Below are the formation energies of 7 crystals that contain tellurium, obtained from r2SCAN+rVV10 calculations in VASP. The mean atomic mass is independent of the calculations, being determined by the formula.

```
crystal      structure  mean atomic mass (u)  formation energy (eV/atom)
Hf2TeSe2S           Pm                112.43                     -1.4813
Re2Mo2Te7Se         Pm                128.04                     -0.1588
GeBi2Te4           R3m                143.00                     -0.1813
SiSnTe          P4/nmm                 91.46                      0.2162
Al2TeSe           P3m1                 65.13                     -0.5937
GeTe         NiAs type                100.11                      0.0429
HgPbTe2          P-4m2                165.75                     -0.1306
```

The lowest formation energy, -1.4813 eV/atom, belongs to Hf2TeSe2S, and the highest, 0.2162 eV/atom, to SiSnTe. Ranked by mean atomic mass, the crystals show no orderly sequence in formation energy. Of the crystals listed, 3 contain selenium. Their formation energy averages -0.7446 eV/atom, that of the others -0.0132 eV/atom.